**Films with (10-10) faces: work function and maximum atomic spin moment**

The table lists work function and maximum atomic spin moment for 15 films with (10-10) faces. All values were calculated at the PBE level with GPAW 26.7.0.

\begin{tabular}{lrrrr}
\hline
crystal & crystal structure & film & work function (eV) & max. spin moment of an atom (μB) \\
\hline
Zn3CuO4(10-10) & – & 11 Å, Cu at the surface & 5.96 & 0.408 \\
FeSe(10-10) & NiAs type & 6.6 Å & 5.05 & 2.595 \\
MnCdTe2(10-10) & P-3m1 & 7.3 Å & 4.79 & 4.035 \\
MnZnTe2(10-10) & – & 11 Å, Te at the surface & 4.76 & 4.142 \\
NbMnAs2(10-10) & – & 9 Å, As at the surface & 4.74 & 3.311 \\
Co2Rh(10-10) & CdI2 type & 4.5 Å & 4.72 & 1.957 \\
Mn3Bi2P(10-10) & – & 11 Å, P at the surface & 4.59 & 3.520 \\
TiCrSe2(10-10) & P-3m1 & 6.4 Å & 4.42 & 3.297 \\
CrAgO2(10-10) & R-3m & 4.4 Å & 4.42 & 3.181 \\
MnBi(10-10) & NiAs type & 14.9 Å & 4.29 & 3.530 \\
Fe3Si2Pb(10-10) & – & 7 Å, Pb at the surface & 4.26 & 1.829 \\
FeBC(10-10) & P6\_3mc & 7.1 Å & 4.17 & 2.624 \\
TiAgGe(10-10) & – & 12 Å, Ag at the surface & 3.86 & 0.567 \\
MnZn3O4(10-10) & – & 11 Å, Mn at the surface & 3.80 & 4.175 \\
Ta3V2N5(10-10) & – & 8 Å, V at the surface & 3.77 & 1.216 \\
\hline
\end{tabular}

Knowing the work function tells little about the maximum atomic spin moment here. Among the entries, 6 contain manganese. Their maximum atomic spin moment averages 3.785 μB, while the other crystals average 1.964 μB. The work function of TiAgGe(10-10) (3.86 eV) is close to that of MnZn3O4(10-10) (3.80 eV). The maximum atomic spin moment, however, is 0.567 μB for TiAgGe(10-10) and 4.175 μB for MnZn3O4(10-10).